# Crystals of space group R32 that contain oxygen, calculated band gaps

The table lists band gaps for 12 crystals of space group R32 that contain oxygen, calculated with G0W0@PBE in VASP 6.6.1. All crystal structures had first been relaxed with PBE. The column of mean atomic mass follows directly from each formula.

```
crystal,mean atomic mass (u),band gap (eV)
KBe2BO3F2,17,9.03
RbBe2BO3F2,22,8.83
NaBe2BO3F2,15,8.78
CsBe2BO3F2,28,8.70
MgSiO3,20,7.53
LaYAl2O6,38,6.92
YScO3,36,6.36
YAlO3,33,5.97
ScGaO3,33,5.32
AlInO3,38,3.94
GaInO3,47,2.59
ZnSnO3,46,2.38
```

Of all entries, KBe2BO3F2 has the largest band gap (9.03 eV) and ZnSnO3 the smallest (2.38 eV). By and large, the crystals with the larger band gap are those with the lower mean atomic mass. Compare LaYAl2O6 with ScGaO3. With 6.92 eV, LaYAl2O6 has the larger band gap (against 5.32 eV), yet its mean atomic mass of 38 u is higher than the 33 u of ScGaO3. Band gap shows no steady trend down the group: NaBe2BO3F2 8.78 eV, KBe2BO3F2 9.03 eV, RbBe2BO3F2 8.83 eV, CsBe2BO3F2 8.70 eV.